### Calculated minimum optical phonon frequency, elastic constant C13 and maximum zone-centre phonon frequency without LO shift of crystals that contain sulfur

Listed below are the minimum optical phonon frequency, elastic constant C13 and maximum zone-centre phonon frequency without LO shift of 9 crystals that contain sulfur, as calculated in GPAW with PBE+D3(BJ).

```
crystal	min. optical phonon at Γ (cm⁻¹)	C13 (GPa)	max. phonon at Γ, no LO shift (cm⁻¹)
ZrHf2Se5S (P3m1)	20.31	8.92	313.0
Ga3InSe3S (P3m1)	21.19	11.86	322.3
Ga4Te3S (P3m1)	19.93	11.93	293.6
GaInSeS (P-6m2)	20.11	12.06	326.9
GaInS2 (P3m1)	23.20	12.78	331.1
Mo4Te3Se4S (P3m1)	20.09	14.72	407.1
WS2 (R3m)	296.28	15.14	432.8
MoS2 (R3m)	286.06	15.70	463.7
Li2Be2CS (P4mm)	205.41	30.97	733.9
```

The maximum zone-centre phonon frequency without LO shift and the elastic constant C13 tend to increase together: crystals with a higher maximum zone-centre phonon frequency without LO shift mostly show a higher elastic constant C13. ZrHf2Se5S departs from this tendency: its maximum zone-centre phonon frequency without LO shift is higher than that of Ga4Te3S (313.0 cm⁻¹ against 293.6 cm⁻¹), yet its elastic constant C13 is lower (8.92 GPa against 11.93 GPa).

Among these crystals, the elastic constant C13 is highest for Li2Be2CS (30.97 GPa) and lowest for ZrHf2Se5S (8.92 GPa). Averaged over the 4 crystals that contain selenium, the elastic constant C13 is 11.89 GPa. For the others, the mean is 17.30 GPa.